In a series of VASP 6.6.1 calculations with r2SCAN, the minimum direct gaps were determined for 9 crystals that contain arsenic, and the table summarizes the outcome. All calculations start from crystal structures that had been relaxed beforehand with PBEsol. Unlike the other columns, the mean atomic mass was not calculated but derived from the formula of each crystal.

```
crystal,minimum direct gap (eV),mean atomic mass (u)
Ga4SbAs2P (Pmm2),0.678,72.7
K4HgAs2 (R-3m),1.198,72.4
Ga3AlAs4 (R3m),1.156,67.0
Ga3InAsP3 (Cm),1.252,61.5
FeAsCl (Pmn2_1),0.904,55.4
AlAs (wurtzite),2.268,51.0
PbAs2O6 (P-31m),3.105,50.3
AlAsO4 (I-4),5.093,27.7
AlAsO4 (P-42_1m),2.400,27.7
```

- As a rule, though not without exceptions, the crystals with a higher mean atomic mass are those with a smaller minimum direct gap.
- Not all crystals follow the trend, as K4HgAs2 and FeAsCl show. The mean atomic mass is higher for K4HgAs2 (72.4 u versus 55.4 u), but the minimum direct gap of K4HgAs2, 1.198 eV, is larger than that of FeAsCl, 0.904 eV.
- Averaged over the 3 crystals that contain oxygen, the minimum direct gap comes to 3.533 eV, compared with 1.243 eV for the others.
- At the upper end of the minimum direct gap values stands AlAsO4 (I-4) with 5.093 eV, and at the lower end stands Ga4SbAs2P with 0.678 eV.